# Worked example: Young's modulus and volume per atom of crystals that contain iron

For this exercise, 17 crystals that contain iron were calculated with MEAM in LAMMPS 22 Jul 2025, and the table gives their Young's modulus and volume per atom. Keep in mind that the mean atomic mass needs no calculation of this kind, since the formula alone fixes it.

| crystal | structure | mean atomic mass (u) | Young's modulus (GPa) | volume per atom (Å³) |
|---|---|---|---|---|
| MnFe5CoNi | P4/mmm | 56 | 183.6 | 11.7 |
| MnFe2Co | Imm2 | 56 | 185.6 | 11.7 |
| MnFe4Co2 | Fmm2 | 57 | 186.9 | 11.6 |
| Fe7Co4Ni3 | P4/mmm | 57 | 167.3 | 11.6 |
| Mn5Fe4Co6Ni | Fmmm | 57 | 168.6 | 11.5 |
| MnFe2Ni5 | Cmmm | 58 | 185.7 | 11.4 |
| Fe2Co2Ni | I4mm | 58 | 188.9 | 11.4 |
| Fe2Co2Ni | R3m | 58 | 184.2 | 11.3 |
| FeCoNi | C2/m | 58 | 209.2 | 11.3 |
| Fe3Co3Ni4 | P4mm | 58 | 205.1 | 11.3 |
| Fe2Co3Ni3 | P-4m2 | 58 | 221.3 | 11.3 |
| Mn2FeNi9 | Cmmm | 58 | 200.7 | 11.3 |
| MnFe2Ni9 | P-3m1 | 58 | 214.7 | 11.3 |
| Fe2Co3Ni2 | I4mm | 58 | 198.9 | 11.3 |
| MnFe2CoNi8 | P4/mmm | 58 | 224.7 | 11.2 |
| MnFeCo6 | Pmm2 | 58 | 188.7 | 11.2 |
| Mn2FeCo9 | P4/mmm | 58 | 202.0 | 11.2 |

On the whole, the Young's modulus decreases as the volume per atom increases. A case that runs against it is FeCoNi, whose volume per atom of 11.3 Å³ exceeds the 11.2 Å³ of MnFeCo6, while its Young's modulus of 209.2 GPa is higher than the value for MnFeCo6, 188.7 GPa. The highest Young's modulus in the table is that of MnFe2CoNi8, at 224.7 GPa. At the other end stands Fe7Co4Ni3, with 167.3 GPa.